## Films with (11-20) faces and their calculated band gap and electron affinity

The table below lists the band gap and electron affinity of 7 films with (11-20) faces, which we calculate with HSE06 in Quantum ESPRESSO. The crystal structures come from an earlier relaxation with r2SCAN.

| crystal | crystal structure | film | band gap (eV) | electron affinity (eV) |
|---|---|---|---|---|
| Al2O3(11-20) | R3m | 6.0 Å | 5.761 | 1.97 |
| AlBN2(11-20) | P3m1 | 8.6 Å | 3.855 | 1.97 |
| CaZn2P2(11-20) | P-3m1 | 4.0 Å | 2.377 | 2.56 |
| YH2Cl(11-20) | P6/mmm | 3.8 Å | 4.040 | 2.81 |
| Al2PN(11-20) | P3m1 | 6.9 Å | 2.418 | 3.34 |
| TiSi3C4(11-20) | P3m1 | 7.8 Å | 1.521 | 3.56 |
| B2PN(11-20) | R3m | 8.7 Å | 1.214 | 4.15 |

In most cases, a crystal with a larger electron affinity has a smaller band gap. An exception is YH2Cl(11-20): its electron affinity of 2.81 eV is larger than that of AlBN2(11-20) (1.97 eV), while its band gap of 4.040 eV is larger than that of AlBN2(11-20) (3.855 eV). The 3 crystals that contain aluminium have a mean electron affinity of 2.43 eV, the others a mean of 3.27 eV.